Here we look at 6 crystals of space group Pmma. For each one, the table gives the shear modulus, transverse speed of sound and lattice parameter b, calculated with r2SCAN using VASP 6.6.1.

| crystal | shear modulus (GPa) | transverse speed of sound (km/s) | b (Å) |
|---|---|---|---|
| GeSn | 33 | 2.5 | 4.34 |
| SiGe | 63 | 4.0 | 3.93 |
| MgCd | 25 | 2.1 | 3.23 |
| TaPt | 104 | 2.3 | 2.79 |
| NbPt | 112 | 2.8 | 2.78 |
| PtW | 159 | 2.8 | 2.74 |

In this table, a higher shear modulus mostly comes with a smaller lattice parameter b. We should read this as a tendency, since not every pair of crystals follows it. One exception is given by GeSn and MgCd, with values of shear modulus of 33 GPa and 25 GPa and values of lattice parameter b of 4.34 Å and 3.23 Å. Here the crystal with the higher shear modulus, GeSn, has the larger lattice parameter b. We can split the table into two groups. The 3 crystals that contain platinum have an average shear modulus of 125 GPa, and the other crystals average 40 GPa. The shear modulus spans a range from 25 GPa for MgCd up to 159 GPa for PtW. These are the lowest and highest values in the table.